# Crystals of four elements: volume per atom and Young's modulus

Below are 12 crystals of four elements. Their volume per atom and Young's modulus were calculated with MACE-MPA-0. The program was MACE.

| crystal | structure | volume per atom (Å³) | Young's modulus (GPa) |
|---|---|---|---|
| HfNb2NiSi4 | Pm | 14.979 | 192 |
| Mg2ZrTiO6 | P4/mmm | 12.723 | 174 |
| LuAlGa2O6 | Cm | 11.745 | 169 |
| MgZnPt6O8 | Pm-3 | 12.124 | 119 |
| Co2NiRuSi8 | Cm | 13.608 | 104 |
| GaCu2BS4 | I-42m | 16.597 | 93 |
| Li4Mg4As3P | P-43m | 19.525 | 87 |
| GaInBP3 | Cm | 19.114 | 78 |
| Ga6BiSbAs4 | Pmn2_1 | 26.184 | 64 |
| Ga3In3Sb2As4 | Pm | 28.785 | 57 |
| MgCd3Se2S2 | P-42m | 27.433 | 40 |
| CaHgSeO | P3m1 | 24.379 | 17 |

The Young's modulus and the volume per atom tend to move in opposite directions. There may be exceptions. Not every pair follows the trend. For HfNb2NiSi4, the Young's modulus is 192 GPa and the volume per atom is 14.979 Å³. For MgZnPt6O8, they are 119 GPa and 12.124 Å³. So HfNb2NiSi4 has the higher Young's modulus but the larger volume per atom. The largest volume per atom in the table belongs to Ga3In3Sb2As4, at 28.785 Å³. The smallest belongs to LuAlGa2O6, at 11.745 Å³. Group the crystals by whether they contain arsenic. There are 3 that do, with a mean volume per atom of 24.831 Å³. The others have a mean volume per atom of 16.967 Å³.